Calculated effective electron mass, effective hole mass and band gap of crystals of four elements

The table below gathers 9 crystals of four elements and gives their effective electron mass, effective hole mass and band gap, all calculated with SCAN+rVV10 in VASP. Before these calculations, the crystal structures had been relaxed with a different method, r2SCAN.

```
crystal             electron mass (mₑ)  hole mass (mₑ)  band gap (eV)
TiZnCu2Se4 (I-42m)                 1.2            1.51          0.595
TaBi2SbO8 (P2/c)                   1.0            0.95          2.821
CaAg2SiS4 (I222)                   0.3            0.39          0.822
CaAu2SiS4 (I222)                   0.3            0.52          1.386
CuSiAsS (R3m)                      0.2            0.36          0.357
AlGa4As2P3 (R3m)                   0.1            0.19          1.429
BeAg2SnSe4 (I-4)                   0.1            0.31          0.735
ZnIn4P4S (R3m)                     0.1            0.21          0.882
AlIn4As2P3 (R3m)                   0.1            0.13          0.674
```

In this set of crystals, the band gap does not appear to depend in any clear way on the effective hole mass. At one end of the range stands TaBi2SbO8, whose band gap of 2.821 eV is the largest here. At the other end is CuSiAsS, with 0.357 eV.